The table lists the volume per atom and shear modulus of 8 crystals that contain zinc, calculated with SevenNet-0 in SevenNet 0.13.0.

| crystal | structure | volume per atom (Å³) | shear modulus (GPa) |
|---|---|---|---|
| MgZnNF | P-6m2 | 12.4 | 39.77 |
| Zn6CdHgSe8 | Cm | 25.2 | 18.00 |
| Mg2ZnCd3O6 | Cm | 14.5 | 29.06 |
| Zn2AlCuTe4 | Ama2 | 28.8 | 16.27 |
| Li2Zn2PN | R3m | 13.0 | 16.28 |
| Zn4Te2SeS | C2/m | 21.1 | 21.26 |
| MgZn5Cd2Te8 | P3m1 | 31.8 | 13.01 |
| Mg2Zn3CdO6 | R3 | 13.0 | 37.66 |

In general, a higher shear modulus goes with a smaller volume per atom in this table, although the relation does not hold for every pair. One deviation is found for Zn4Te2SeS and Li2Zn2PN. The shear modulus is 21.26 GPa for Zn4Te2SeS and 16.28 GPa for Li2Zn2PN, while the volume per atom is 21.1 Å³ and 13.0 Å³, so the volume per atom of Zn4Te2SeS is larger despite its higher shear modulus.